Maximum gap near the Fermi level and defect formation energy of point defects in crystals that contain gallium: calculated values

For 10 point defects in crystals that contain gallium, the maximum gap near the Fermi level and defect formation energy were calculated with PBEsol, using Quantum ESPRESSO. The results are collected in the following table.

```json
[
  {"crystal": "GaAl3N4", "crystal structure": "P3m1", "defect": "Ga-on-Al antisite (site 1 of 3), cell of 32 atoms", "max. gap near the Fermi level (eV)": 3.3, "defect formation energy (eV)": 1.8},
  {"crystal": "AlGa2InO6", "crystal structure": "R3", "defect": "Al-on-In antisite, cell of 40 atoms", "max. gap near the Fermi level (eV)": 2.7, "defect formation energy (eV)": -3.4},
  {"crystal": "Al2Ga9InN12", "crystal structure": "Cm", "defect": "N vacancy (site 1 of 8), cell of 23 atoms", "max. gap near the Fermi level (eV)": 2.3, "defect formation energy (eV)": 3.7},
  {"crystal": "ScGa3O6", "crystal structure": "Cm", "defect": "O vacancy (next to 1 Ga and 2 Sc), cell of 29 atoms", "max. gap near the Fermi level (eV)": 2.2, "defect formation energy (eV)": 4.8},
  {"crystal": "AlGa4AsP4", "crystal structure": "Cm", "defect": "Ga vacancy (site 3 of 4), cell of 29 atoms", "max. gap near the Fermi level (eV)": 1.3, "defect formation energy (eV)": 4.4},
  {"crystal": "AlGaInN3", "crystal structure": "P3m1", "defect": "N vacancy (next to 3 Ga and 1 In), cell of 23 atoms", "max. gap near the Fermi level (eV)": 0.9, "defect formation energy (eV)": 2.8},
  {"crystal": "AlGa2In2P5", "crystal structure": "Cm", "defect": "Ga-on-P antisite (next to 2 Al, 1 Ga and 1 In), cell of 30 atoms", "max. gap near the Fermi level (eV)": 0.9, "defect formation energy (eV)": 2.9},
  {"crystal": "AlGaIn2N4", "crystal structure": "I-4", "defect": "In-on-Al antisite, +1.5% biaxial strain in the (001) plane, cell of 32 atoms", "max. gap near the Fermi level (eV)": 0.6, "defect formation energy (eV)": 3.2},
  {"crystal": "GaAlP2", "crystal structure": "R3m", "defect": "Ga-on-Al antisite, cell of 28 atoms", "max. gap near the Fermi level (eV)": 0.6, "defect formation energy (eV)": 0.1},
  {"crystal": "AlGa5As3P3", "crystal structure": "Pmm2", "defect": "Ga-on-P antisite (site 1 of 3), cell of 24 atoms", "max. gap near the Fermi level (eV)": 0.6, "defect formation energy (eV)": 2.3}
]
```

The values of the maximum gap near the Fermi level were scattered without a clear pattern when set against the defect formation energy. The values of the defect formation energy spanned the range between the Al-on-In antisite in AlGa2InO6, with -3.4 eV, and the O vacancy in ScGa3O6, with 4.8 eV.

The defect energies referred to neutral defects and to atoms exchanged with the pure elements.